### Table of effective electron mass and minimum direct gap for crystals of space group P3m1

For 13 crystals of space group P3m1 we calculated the effective electron mass and minimum direct gap with RPBE in GPAW, and the results are gathered in the table below. Structure relaxation was done separately with PBE before the calculations shown here. The mean atomic mass in the table was not calculated but simply worked out from each formula.

| crystal | electron mass (mₑ) | minimum direct gap (eV) | mean atomic mass (u) |
|---|---|---|---|
| Ti3CO8 | 1.331 | 2.730 | 24 |
| Rb3BiSbCl9 | 1.054 | 2.885 | 65 |
| Na3BiSbCl9 | 0.965 | 2.830 | 51 |
| Tl3BiSbCl9 | 0.943 | 2.847 | 90 |
| K3BiSbCl9 | 0.939 | 2.892 | 55 |
| ZrSiC2 | 0.922 | 0.490 | 36 |
| ZrSi5C6 | 0.820 | 1.025 | 25 |
| Tl9Sb2AsS9 | 0.597 | 1.607 | 116 |
| Y3Sc2InN6 | 0.329 | 1.110 | 46 |
| Sc3Al3Ga2N8 | 0.293 | 2.672 | 29 |
| MgZn2O3 | 0.219 | 1.319 | 34 |
| MgCd2O3 | 0.131 | 0.416 | 50 |
| Ga3As2P | 0.050 | 0.684 | 65 |

The minimum direct gap ranges from 0.416 eV for MgCd2O3 up to 2.892 eV for K3BiSbCl9. As a rule of thumb for this table, a larger minimum direct gap goes along with a larger effective electron mass, though not in every case. The tendency does not hold for K3BiSbCl9 and Ti3CO8. Although the minimum direct gap of K3BiSbCl9 is larger (2.892 eV against 2.730 eV), its effective electron mass is smaller than that of Ti3CO8 (0.939 mₑ against 1.331 mₑ). Within the series Na3BiSbCl9 2.830 eV, K3BiSbCl9 2.892 eV, Rb3BiSbCl9 2.885 eV, where a single element moves down its group, the minimum direct gap goes up at some steps and down at others.